For 9 point defects in crystals that contain antimony we computed the distance to the site's neighbours, maximum gap near the Fermi level and change in volume per atom with rVV10 in the unnamed plane-wave code, and the results are collected in the table.

| crystal | crystal structure | defect | mean distance to neighbours (Å) | max. gap near the Fermi level (eV) | change in volume (%) |
|---|---|---|---|---|---|
| Sc2GeSb2Te7 | P3m1 | As-doped, cell of 36 atoms | 2.68 | 0.315 | −1.794 |
| GeSb2S4 | R3m | Mg-doped, cell of 28 atoms | 2.68 | 0.448 | −1.732 |
| Bi4Sb2Te9 | C2/m | Sc-doped, cell of 30 atoms | 3.01 | 0.484 | −0.662 |
| GeSb4Te7 | P-3m1 | Mg-doped, cell of 48 atoms | 3.04 | 0.237 | −1.021 |
| ScGe2SbTe5 | P3m1 | Bi-doped, cell of 36 atoms | 3.06 | 0.253 | −0.090 |
| Sb2Te3 | R-3m | Li-doped, cell of 35 atoms | 3.07 | 0.243 | −1.486 |
| Sb2TeSe2 | R3m | Pb-doped, cell of 35 atoms | 3.09 | 0.330 | 0.523 |
| GeSb2Te4 | R3m | Na-doped, cell of 49 atoms | 3.11 | 0.286 | 0.067 |
| Ge2Sb2Te5 | P-3m1 | 12.5% Sn | 3.18 | 0.290 | −0.563 |

Among these crystals, As-doped Sc2GeSb2Te7 has the smallest change in volume per atom, −1.794 %, while Pb-doped Sb2TeSe2 has the largest change in volume per atom, 0.523 %. Crystals with a larger change in volume per atom tend to have a larger distance to the site's neighbours as well, though this is not a strict rule. The tendency does not hold for Sc-doped Bi4Sb2Te9 and Li-doped Sb2Te3. The change in volume per atom of Sc-doped Bi4Sb2Te9 is larger, −0.662 % compared with −1.486 %, but its distance to the site's neighbours, 3.01 Å, is smaller than that of Li-doped Sb2Te3, 3.07 Å.